I calculated the density and mean nearest-neighbour distance of 9 crystals of space group I4/mmm with r2SCAN+rVV10, using VASP 6.6.1, and collected the results in the table below. The mean atomic mass is not a result of the calculations. It follows directly from each formula.

```
crystal,density (g/cm³),mean atomic mass (u),mean nearest-neighbour distance (Å)
Rb2PtH4,4.34,53,2.022
Fe,8.25,56,2.403
CrSi2,5.17,36,2.444
ZnSn4S5,4.85,70,2.499
Al2Ni,4.80,38,2.531
HgBr,7.72,140,2.594
Mo,9.99,96,2.619
Na2PdI6,4.69,102,2.951
Mg,1.81,24,3.075
```

I could not find a clear link between the mean nearest-neighbour distance and the density in these data. In this table Mg reaches the largest mean nearest-neighbour distance, 3.075 Å, while Rb2PtH4 has the smallest mean nearest-neighbour distance, 2.022 Å.